The table reports minimum direct gaps for 10 crystals of space group I-4. These values were not measured but calculated, with PBE+D3(BJ) in CP2K. Prior to these calculations, the structures were relaxed with PBEsol. Unlike the other quantities, the mean atomic mass was not calculated but derived from the formula.

```
crystal     mean atomic mass (u)  minimum direct gap (eV)
Cd4HgTe5                   128.8                    0.457
AlInAg2Se4                  84.2                    0.515
Al2CuAgSe4                  67.7                    0.950
Cd4SiSnO8                   51.7                    1.047
GaCu2BS4                    42.0                    1.740
SnSiO4                      35.1                    3.607
Mg4SiSnO8                   26.6                    2.910
BAsO4                       25.0                    4.906
BPO4                        17.6                    7.587
BNO4                        14.8                    6.582
```

In most cases, the mean atomic mass is lower where the minimum direct gap is larger. The tendency does not hold for SnSiO4 and Mg4SiSnO8. With a minimum direct gap of 3.607 eV, SnSiO4 exceeds Mg4SiSnO8 (2.910 eV), but its mean atomic mass, 35.1 u, is higher than that of Mg4SiSnO8, 26.6 u. Values of the minimum direct gap range from 0.457 eV for Cd4HgTe5 to 7.587 eV for BPO4.